Density and volume per atom across a set of crystals of two elements

Calculated with PBEsol in VASP 6.6.1, the density and volume per atom of 10 crystals of two elements are collected in the table below. The mean atomic mass is not a calculated result but follows from the formula.

```
crystal    structure  mean atomic mass (u)  density (g/cm³)  volume per atom (Å³)
CrNi3           R-3m                 57.02            8.993                  10.5
TaO            Pm-3m                 98.47           13.301                  12.3
TaAl5           R-3c                 52.64            5.464                  16.0
ScAu2    cubic Laves                146.30           12.865                  18.9
LuAg2         I4/mmm                130.24           11.073                  19.5
Cd4Pt         P4/nbm                128.94           10.259                  20.9
SiGe3         Pmn2_1                 61.49            4.654                  21.9
In6S7         P2_1/m                 70.26            5.165                  22.6
MgSc            R-3m                 34.63            2.467                  23.3
ZrSi     zinc blende                 59.65            3.642                  27.2
```

The highest density in the table belongs to TaO (13.301 g/cm³), the lowest to MgSc (2.467 g/cm³). Taken over the whole table, a lower density is mostly found together with a larger volume per atom.

With a volume per atom of 18.9 Å³, ScAu2 exceeds CrNi3 (10.5 Å³) in this respect, yet the density of ScAu2, 12.865 g/cm³, is higher than that of CrNi3, 8.993 g/cm³. The higher density of ScAu2 comes from its mean atomic mass of 146.30 u, compared with 57.02 u for CrNi3. This outweighs its larger volume per atom. Also at odds with the tendency are LuAg2 and TaAl5. With 19.5 Å³ against 16.0 Å³, LuAg2 has the larger volume per atom, while its density is higher (11.073 g/cm³ compared with 5.464 g/cm³ for TaAl5). Although LuAg2 has the larger volume per atom, it is the denser of the two because its atoms are heavier on average, at 130.24 u against 52.64 u for TaAl5.